Calculated change in volume per atom and distance to the site's neighbours of point defects in crystals that contain tin

The table lists the change in volume per atom and distance to the site's neighbours of 10 point defects in crystals that contain tin. All values were calculated with PET-OMat-S+D3(BJ) in UPET.

```
crystal	crystal structure	defect	change in volume (%)	mean distance to neighbours (Å)
Si4SnC5	I-4m2	20% B	3.363	2.1273
MoSnS4	P-6m2	25% Cl	2.476	2.8059
ZrSn2SeS5	P3m1	Bi-doped, cell of 36 atoms	0.859	3.0533
Si3SnC4	R3m	In-doped, cell of 32 atoms	-0.033	2.1359
Sn2Se3S	P2/m	Cl-doped, cell of 24 atoms	-0.576	2.8110
Ga4SnSb2Se	I-42m	As-doped, cell of 40 atoms	-1.149	2.4923
SnO2	Pa-3	Mn-doped, cell of 48 atoms	-1.340	1.9846
ZrSnSe3S	P3m1	8.33% Sb, +2.4% biaxial strain in the (0001) plane	-1.446	2.9873
SiGeSnN4	Pm	Ga-doped, cell of 28 atoms	-2.169	1.8913
PtSnS4	P3m1	25% N	-14.994	2.1857
```

Knowing the distance to the site's neighbours of a crystal in this table says little about its change in volume per atom. The change in volume per atom ranges from -14.994 % for PtSnS4 with 25% N to 3.363 % for Si4SnC5 with 20% B.